# Table of band gap, volume per atom and density for crystals that contain tellurium

Values of band gap, volume per atom and density for 17 crystals that contain tellurium. They were calculated in SIESTA with revPBE+D3. Mean atomic mass does not depend on the calculations. The formula fixes it.

```
crystal          structure  band gap (eV)  volume per atom (Å³)  mean atomic mass (u)  density (g/cm³)
Li2Te         antifluorite            2.8                  22.0                    47            3.554
ZnBe2CdTeSe3            Cm            2.0                  22.1                    70            5.254
Zn6Te2SeS3            P31m            1.1                  22.6                    69            5.047
Zn3Be2Te4Se           Imm2            1.9                  24.5                    80            5.445
ZnBe2CdTe4              Cm            2.1                  26.4                    88            5.562
Ga2TeSe                R3m            0.3                  28.7                    87            5.013
Mg2Zn3Te4Se           Imm2            1.8                  28.8                    83            4.804
Zn3Hg2Te4Se           Imm2            0.6                  29.3                   119            6.723
Zn3Cd2Te4Se           Imm2            1.1                  29.4                   101            5.713
Zn3CdTe4                Pm            1.2                  30.6                   102            5.549
MgZnTe2              P-4m2            1.9                  31.2                    86            4.582
Cd3HgTe3S             Ima2            0.5                  31.8                   119            6.220
Cd3HgTe3S             Imm2            0.5                  31.8                   119            6.210
ZnCdTe2              P-4m2            1.1                  31.9                   108            5.637
MgCd2Te2Se            P3m1            0.7                  32.0                    97            5.039
HgTe              wurtzite            0.0                  35.2                   164            7.750
ZnPbTe2              P-4m2            0.6                  37.8                   132            5.790
```

- The band gap of Li2Te is 2.8 eV, the largest here. The band gap of HgTe is 0.0 eV, the smallest here.
- There is a tendency here. Crystals with a larger band gap usually have a lower mean atomic mass.
- Compare ZnBe2CdTe4 with Zn6Te2SeS3. ZnBe2CdTe4 has the larger band gap (2.1 eV against 1.1 eV), but its mean atomic mass is higher (88 u against 69 u).
- Mean band gap: 0.4 eV for the 4 crystals that contain mercury, 1.4 eV for the rest.